For this entry we calculated the effective electron mass, mean nearest-neighbour distance and minimum direct gap of 6 crystals that contain bismuth, using PBEsol as implemented in the unnamed plane-wave code.

```
crystal    structure  electron mass (mₑ)  mean nearest-neighbour distance (Å)  minimum direct gap (eV)
LuBiO4        I4_1/a                 0.2                                2.086                    0.650
AgBiF4          Cmmm                 0.8                                2.281                    1.541
TiPbBi2O6       Pmm2                 0.5                                2.065                    1.563
RbBiO2          R-3m                 0.3                                2.545                    1.573
Li2BiPO6          R3                 0.5                                1.830                    1.621
LuAl2BiO6     P4/mmm                 0.4                                2.002                    3.052
```

Of all the entries, AgBiF4 has the largest effective electron mass, at 0.8 mₑ, and LuBiO4 has the smallest, at 0.2 mₑ. We see no clear connection between the effective electron mass and the mean nearest-neighbour distance in these crystals. A calculation like this cannot show whether each crystal can be made, and a few of them are known only on paper.